Crystals that contain carbon compared by minimum optical phonon frequency, formation energy and Debye temperature

For 15 crystals that contain carbon, the minimum optical phonon frequency, formation energy and Debye temperature listed here come from calculations with PET-MAD-S 1.6, carried out in UPET. The mean atomic mass shown alongside follows from the formula alone and is not a calculated result.

```
crystal    structure  min. optical phonon at Γ (cm⁻¹)  mean atomic mass (u)  formation energy (eV/atom)  elastic Debye temperature (K)
MoSiC2           R3m                              178                    37                      0.1940                         662.33
Si4SnC          Imm2                              116                    41                      0.3401                         499.49
Zr4TiC5         C2/m                              162                    47                     −1.0146                         714.12
Sc3CdC         Pm-3m                              142                    52                     −0.6320                         501.79
Zr2CN         P4/mmm                              188                    52                     −1.5712                         678.85
V2WCN2          P3m1                              168                    54                     −0.8887                         766.07
TiTaNb2C4       P2/m                              107                    58                     −0.8174                         643.73
V3W2C5         I-4m2                               74                    58                      0.1422                         389.27
Hf2TiC3       I4/mmm                              125                    73                     −1.0631                         595.51
Hf2Nb2CN3       R-3m                               94                    75                     −1.3908                         513.44
TaMoC2          C2/m                              −83                    75                     −0.3287                         510.31
HfSnC2         P-4m2                              130                    80                      0.1859                         338.80
HfTaNbC3        Imm2                              115                    81                     −0.8720                         552.53
Ge4Sn7C3         R3m                               25                    83                      0.5507                         278.09
Tl4C3           R-3m                               27                   122                      1.4903                         227.52
```

The minimum optical phonon frequency spans a range from −83 cm⁻¹ for TaMoC2 up to 188 cm⁻¹ for Zr2CN. The mean atomic mass and the minimum optical phonon frequency tend to pull in opposite directions: where the mean atomic mass is higher, the minimum optical phonon frequency is usually lower. HfSnC2 and V3W2C5 go against the tendency: HfSnC2 has the higher mean atomic mass of the two (80 u against 58 u), while its minimum optical phonon frequency is higher (130 cm⁻¹ against 74 cm⁻¹). The 3 crystals in the table that contain tantalum have a mean minimum optical phonon frequency of 46 cm⁻¹, compared with 119 cm⁻¹ for the rest. The table lists phonon frequencies, and where one of them is negative, it represents an imaginary frequency. That is a sign that this form of the structure is not stable. These calculations say nothing about whether each crystal can be made in practice, and a few of them have so far existed only on paper.